For 9 point defects in crystals that contain tantalum, we collect here the distance to the site's neighbours and density of states near the Fermi level as calculated with PBE using GPAW.

```
crystal,crystal structure,defect,mean distance to neighbours (Å),DOS within 0.4 eV of the Fermi level (states/eV per atom)
TaSe2,–,"8.33% Sb, sheet",2.812,0.52
TaPC2,–,"Sn-doped, sheet, cell of 32 atoms",2.157,0.27
TaNbC2,P-6m2,"6.25% P, +1.5% biaxial strain in the (0001) plane",2.439,0.71
ZrTaAlC,P-6m2,25% Hf,2.257,0.34
TaNbAl6,P4/mmm,8.33% Zn,2.823,0.23
Ta,bcc,3.12% Mn,2.770,1.22
ZrTa5C6,P-3m1,20% Sc,2.323,0.27
ScTaInC,P-6m2,12.5% Pb,3.218,0.33
TiTaWC3,I4mm,"V-doped, cell of 30 atoms",2.159,0.35
```

Knowing the distance to the site's neighbours of a crystal here tells us little about its density of states near the Fermi level. Splitting the table helps here: the 6 crystals that contain carbon average 2.425 Å in distance to the site's neighbours, the remaining ones 2.802 Å. TaSe2 with 8.33% Sb and Ta with 3.12% Mn have nearly the same distance to the site's neighbours (2.812 Å and 2.770 Å), yet their density of states near the Fermi level values differ clearly, at 0.52 states/eV per atom and 1.22 states/eV per atom. Among these crystals, ScTaInC with 12.5% Pb has the largest distance to the site's neighbours at 3.218 Å, while Sn-doped TaPC2 has the smallest at 2.157 Å.